For 11 point defects in crystals that contain nitrogen, the maximum shift of a host atom, density of states near the Fermi level and defect formation energy were calculated with PBEsol using Quantum ESPRESSO 7.5, and the results are given in the table.

```
crystal	crystal structure	defect	max. shift of a host atom (Å)	DOS within 0.4 eV of the Fermi level (states/eV per atom)	defect formation energy (eV)
WN	wurtzite	W vacancy, cell of 35 atoms	0.22	0.582	2.3
Zr3CN2	P-3m1	N interstitial, cell of 37 atoms	0.17	0.268	2.2
TiMoN2	P6_3/mmc	Ti vacancy, cell of 31 atoms	0.15	0.474	3.9
Ta2Mo2CN3	P3m1	Mo vacancy (site 2 of 2), cell of 31 atoms	0.14	0.383	1.3
ZrHf2CN2	Imm2	Zr vacancy, cell of 29 atoms	0.11	0.212	4.6
HfNbCN	P4/mmm	Hf vacancy, +1.5% biaxial strain in the (001) plane, cell of 31 atoms	0.08	0.336	4.3
Zr4N3	R3m	N vacancy (site 1 of 3), cell of 27 atoms	0.06	0.513	0.1
Zr2HfTiN4	R3m	Zr-on-Ti antisite, cell of 32 atoms	0.06	0.326	0.0
Zr2Hf3N5	C2/m	Hf-on-Zr antisite, cell of 30 atoms	0.04	0.313	0.1
TaNbCN	R3m	Ta-on-Nb antisite, cell of 28 atoms	0.03	0.307	0.1
Nb3CN2	P-6m2	N-on-C antisite, cell of 24 atoms	0.01	0.344	-2.2
```

Values of the maximum shift of a host atom range from 0.01 Å for the N-on-C antisite in Nb3CN2 to 0.22 Å for the W vacancy in WN. Crystals with a larger maximum shift of a host atom tend to have a higher defect formation energy as well.

An exception to this tendency is provided by the W vacancy in WN and the Zr vacancy in ZrHf2CN2: the W vacancy in WN has the larger maximum shift of a host atom of the two (0.22 Å against 0.11 Å), yet its defect formation energy (2.3 eV) is lower than that of the Zr vacancy in ZrHf2CN2 (4.6 eV). The 3 crystals that contain niobium have a mean maximum shift of a host atom of 0.04 Å, compared with 0.12 Å for the remaining crystals.